For 10 point defects in crystals that contain oxygen, the table gives the maximum shift of a host atom, outward shift of the neighbours, density of states near the Fermi level and defect formation energy. These values come from calculations with LDA, carried out in the unnamed code.

| crystal | crystal structure | defect | max. shift of a host atom (Å) | mean outward shift of neighbours (Å) | DOS within 0.4 eV of the Fermi level (states/eV per atom) | defect formation energy (eV) |
|---|---|---|---|---|---|---|
| Ti2NbVO8 | Cmm2 | Ti vacancy (site 1 of 2), cell of 23 atoms | 0.3 | 0.15 | 0.0 | 6.2 |
| Y2Ru2O7 | Fd-3m | O vacancy (next to 4 Y), cell of 43 atoms | 0.2 | 0.06 | 0.7 | 6.5 |
| Ti2NbWO8 | Pm | O vacancy (site 4 of 8), cell of 23 atoms | 0.2 | 0.04 | 0.4 | 6.0 |
| BaTaNb2O6 | Amm2 | O vacancy (next to 2 Nb and 2 Ta), cell of 29 atoms | 0.5 | 0.02 | 0.3 | 5.5 |
| TiIrO4 | Cmmm | O vacancy (next to 1 Ir and 2 Ti), cell of 23 atoms | 0.5 | -0.05 | 0.4 | 4.3 |
| Sr2TiNbO6 | P4/mmm | O vacancy (next to 2 Nb), cell of 29 atoms | 0.2 | -0.10 | 0.3 | 6.7 |
| Li2FeNiO4 | I-4m2 | Fe-on-Li antisite (site 1 of 2), cell of 32 atoms | 0.2 | -0.11 | 0.6 | 2.5 |
| CoO | R-3m | O vacancy, cell of 27 atoms | 0.1 | -0.14 | 0.9 | 2.7 |
| Ba2IrO4 | I4/mmm | O vacancy (next to 2 Ir), cell of 34 atoms | 0.2 | -0.15 | 0.5 | 3.7 |
| GaAgO2 | P3m1 | Ga-on-Ag antisite, cell of 36 atoms | 0.5 | -0.31 | 0.1 | -3.1 |

The outward shift of the neighbours and the defect formation energy tend to move together. A larger outward shift of the neighbours usually comes with a higher defect formation energy, but not in every case. The O vacancy in Ti2NbWO8 does not fit this tendency: its outward shift of the neighbours is larger than that of the O vacancy in Sr2TiNbO6 (0.04 Å against -0.10 Å), yet its defect formation energy is lower (6.0 eV against 6.7 eV). Likewise, when we compare the Fe-on-Li antisite in Li2FeNiO4 with the O vacancy in Ba2IrO4, the Fe-on-Li antisite in Li2FeNiO4 has the larger outward shift of the neighbours of the two, at -0.11 Å versus -0.15 Å, whereas its defect formation energy, 2.5 eV, is lower than that of the O vacancy in Ba2IrO4, which is 3.7 eV. The 4 crystals that contain niobium have a mean outward shift of the neighbours of 0.03 Å, the others one of -0.12 Å. The outward shift of the neighbours spans from -0.31 Å for the Ga-on-Ag antisite in GaAgO2 up to 0.15 Å for the Ti vacancy in Ti2NbVO8.

Here the defects are neutral, and the energies refer to exchange of atoms with the pure elements.